The table below gives calculated formation energy, density and volume per atom for 16 crystals of four elements, obtained with PBEsol as implemented in VASP. Unlike the other columns, the mean atomic mass comes straight from the composition and involves no calculation of the crystal.

| crystal | structure | formation energy (eV/atom) | density (g/cm³) | mean atomic mass (u) | volume per atom (Å³) |
|---|---|---|---|---|---|
| Sr2TiSnO6 | Pmm2 | -2.79 | 5.7 | 43.8 | 12.7 |
| Ti2GeSnO8 | P3 | -2.27 | 2.5 | 34.6 | 23.0 |
| Sr2CuTeO6 | Fm-3m | -1.89 | 6.2 | 46.2 | 12.4 |
| ZrTiMoN3 | P3m1 | -1.38 | 7.5 | 46.2 | 10.3 |
| Al3GaPN3 | P1 | -0.90 | 3.7 | 28.0 | 12.7 |
| TaAl2WN4 | P3m1 | -0.85 | 8.6 | 59.3 | 11.4 |
| HfTaVSi6 | P2 | -0.57 | 7.5 | 64.3 | 14.2 |
| NbCrAlC | P6_3mc | -0.35 | 6.1 | 46.0 | 12.6 |
| CdHg2SnSe4 | Pmmm | -0.30 | 8.4 | 118.5 | 23.5 |
| Cd4Hg4Te7Se | P3m1 | -0.26 | 6.9 | 139.0 | 33.7 |
| Al2CuAgTe4 | P1 | -0.24 | 5.3 | 92.0 | 28.6 |
| GeSnTeSe | Amm2 | -0.24 | 6.3 | 99.5 | 26.4 |
| V4GeSn3H4 | P-6m2 | -0.09 | 7.4 | 53.0 | 11.8 |
| AlGaIn4Sb6 | Pm | -0.08 | 5.4 | 107.2 | 32.7 |
| LiAuB2C2 | Imm2 | 0.09 | 7.3 | 41.6 | 9.5 |
| Ga3InB2Sb6 | P3m1 | 0.24 | 5.8 | 89.7 | 25.7 |

At 33.7 Å³, the volume per atom of Cd4Hg4Te7Se is the largest in the table, whereas that of LiAuB2C2, at 9.5 Å³, is the smallest. In most cases, the entries with a larger volume per atom are also those with a higher mean atomic mass. One counter-example is Ti2GeSnO8, whose volume per atom of 23.0 Å³ is larger than the 11.4 Å³ of TaAl2WN4. Even so, its mean atomic mass is lower, at 34.6 u compared with 59.3 u. Taking only the 3 crystals that contain selenium, the mean volume per atom comes to 27.9 Å³. The other crystals give a mean of 16.7 Å³.

Calculations of this kind cannot tell whether every crystal listed here can be made. Some are known only as theoretical structures.